In this example we computed the formation energy, density, volume per atom and net spin moment per atom of 10 crystals that contain vanadium. Every calculation used PBEsol and was run in VASP.

```
crystal    structure  formation energy (eV/atom)  density (g/cm³)  volume per atom (Å³)  net moment per atom (μB)
ErYV2O8          I-4                     -3.0382            5.818                 11.56                       0.2
TiVO4         P2_1/c                     -2.7812            4.503                 10.01                       0.2
La2VZnO6      P4/mmm                     -2.7685            6.963                 11.69                       0.1
TaVO4          I-4m2                     -2.6417            6.784                 12.07                       0.3
TiVMnFeO6         R3                     -2.1768            5.061                 10.03                       0.8
Zr3VN4         Pm-3m                     -1.6932            7.047                 11.21                       0.2
V3GeS8          Immm                     -0.6227            3.756                 17.76                       0.1
VNiAs2        Pmn2_1                     -0.4064            7.517                 14.33                       0.2
VPtTe4         P-3m1                     -0.3311            8.420                 24.86                       0.3
V2CrRh5         Amm2                     -0.3101           10.599                 13.09                       0.2
```

Next we compared the volume per atom with the formation energy. Crystals with a larger volume per atom mostly had a higher formation energy as well, though not in every case. The trend did not hold for every pair. ErYV2O8 had the larger volume per atom (11.56 Å³ against 10.03 Å³), yet its formation energy (-3.0382 eV/atom) was lower than that of TiVMnFeO6 (-2.1768 eV/atom). The tendency did not hold for La2VZnO6 and Zr3VN4 either. Although La2VZnO6 had a larger volume per atom (11.69 Å³, compared with 11.21 Å³ for Zr3VN4), its formation energy (-2.7685 eV/atom) was lower than that of Zr3VN4 (-1.6932 eV/atom).